Calculated change in volume per atom and distance to the site's neighbours for point defects in crystals that contain phosphorus

The table lists change in volume per atom and distance to the site's neighbours for 11 point defects in crystals that contain phosphorus, calculated with TPSS in VASP.

| crystal | crystal structure | defect | change in volume (%) | mean distance to neighbours (Å) |
|---|---|---|---|---|
| Ca2P | R-3m | 25% O, −1% biaxial strain in the (0001) plane | -5.34 | 2.59 |
| TaWMo2P4 | Pmm2 | 25% B | -5.28 | 2.37 |
| Al3SbAsP | P3m1 | Te-doped, +2.4% biaxial strain in the (0001) plane, cell of 24 atoms | -0.71 | 2.73 |
| GaInAsP | P3m1 | 25% Hg | -0.61 | 2.59 |
| PdP2 | C2/c | 12.5% Si | 0.15 | 2.31 |
| In2Pt10AsP | Pmmm | 5% Ga | 0.50 | 2.86 |
| Ga2In2As3P | R3m | Sn-doped, cell of 32 atoms | 1.31 | 2.70 |
| Al2GaP2N | P3m1 | Hg-doped, cell of 24 atoms | 2.10 | 2.48 |
| Ga5Sb4P | R3m | 20% Ge | 2.28 | 2.73 |
| Fe2P | P4/nmm | 25% Mn | 3.29 | 2.32 |
| Au2P3 | C2/m | 16.7% Te | 10.29 | 2.74 |

- In this table, the distance to the site's neighbours and the change in volume per atom are not related in any clear way.
- With a distance to the site's neighbours of 2.73 Å for Te-doped Al3SbAsP and 2.74 Å for Au2P3 with 16.7% Te, the two are close in distance to the site's neighbours. Their changes in volume per atom, -0.71 % and 10.29 %, are clearly apart.
- Au2P3 with 16.7% Te tops the table in change in volume per atom with 10.29 %, while Ca2P with 25% O comes last with -5.34 %.